Here we consider 13 crystals of three elements and report their band gaps, which were calculated at the r2SCAN+D3(BJ) level with VASP 6.6.1. The crystal structures entering these calculations had been relaxed with PBEsol in a prior step. Unlike the other columns, the mean atomic mass is fixed by the formula and needs no calculation.

| crystal | structure | mean atomic mass (u) | band gap (eV) |
|---|---|---|---|
| Ga2In3P5 | R3m | 63.88 | 1.028 |
| GaIn3P4 | P-43m | 67.26 | 1.300 |
| Hg5SeS4 | I-4m2 | 121.02 | 0.000 |
| NdAuSn | P6_3mc | 153.31 | 0.000 |
| Li5LaSi4 | P4/m | 28.59 | 0.000 |
| GePb2C | R3m | 124.76 | 0.000 |
| In5As4P | R3m | 90.48 | 0.268 |
| InAu3Se2 | Pmma | 143.95 | 0.000 |
| Mg6ZnS7 | R-3m | 31.12 | 2.452 |
| LaBN2 | P-1 | 44.43 | 2.492 |
| SiGeSn2 | R3m | 84.53 | 0.249 |
| Ca2Sn3Pb3 | P-4m2 | 132.24 | 0.000 |
| Zn2TeS | P3m1 | 72.60 | 0.761 |

In most cases, a crystal with a larger band gap than another has a lower mean atomic mass. Not every pair follows this pattern. Although Zn2TeS has a larger band gap than Li5LaSi4, 0.761 eV versus 0.000 eV, its mean atomic mass of 72.60 u is higher than that of Li5LaSi4, which is 28.59 u.